Maximum gap near the Fermi level and maximum atomic spin moment of point defects in crystals that contain oxygen

Calculated values, PBE+D3(BJ) in VASP: maximum gap near the Fermi level and maximum atomic spin moment for 12 point defects in crystals that contain oxygen, one row per crystal. Geometries: relaxed earlier with PBE, then kept fixed for these calculations.

```
crystal	crystal structure	defect	max. gap near the Fermi level (eV)	max. spin moment of an atom (μB)
Sn3PbO8	Cmmm	Sn vacancy (site 2 of 2), cell of 23 atoms	0.228	0.595
CaCdH4O4	–	H vacancy (site 2 of 2), sheet, cell of 19 atoms	2.346	0.594
GeO2	I4_1/amd	Ge vacancy, cell of 29 atoms	1.787	0.546
SiGeO4	C2	4.17% N	1.780	0.526
ZnCdGeSnO6	R3	Ge vacancy, cell of 39 atoms	0.915	0.448
GaInO3	R-3	In vacancy, cell of 39 atoms	1.483	0.425
Mg2SiO4	spinel	Ag-doped, cell of 56 atoms	3.234	0.380
AlGaO3	R3c	Al vacancy, cell of 39 atoms	3.304	0.367
La2SnPbO6	R-3	In-doped, cell of 40 atoms	1.558	0.324
Al3GaO6	Cm	Ge-doped, cell of 40 atoms	2.490	0.318
NaAlO2	R-3m	Pb-doped, +1.2% biaxial strain in the (0001) plane, cell of 28 atoms	2.215	0.241
CdSnO3	R32	Al-doped, cell of 30 atoms	0.571	0.136
```

Of all rows, the Al vacancy in AlGaO3 shows the largest maximum gap near the Fermi level, at 3.304 eV. The smallest maximum gap near the Fermi level belongs to the Sn vacancy in Sn3PbO8, at 0.228 eV. I checked whether the maximum atomic spin moment tracks the maximum gap near the Fermi level, and in this set it does not in any clear way. Averaged over the 4 crystals that contain tin, the maximum gap near the Fermi level is 0.818 eV. For the rest it is 2.330 eV.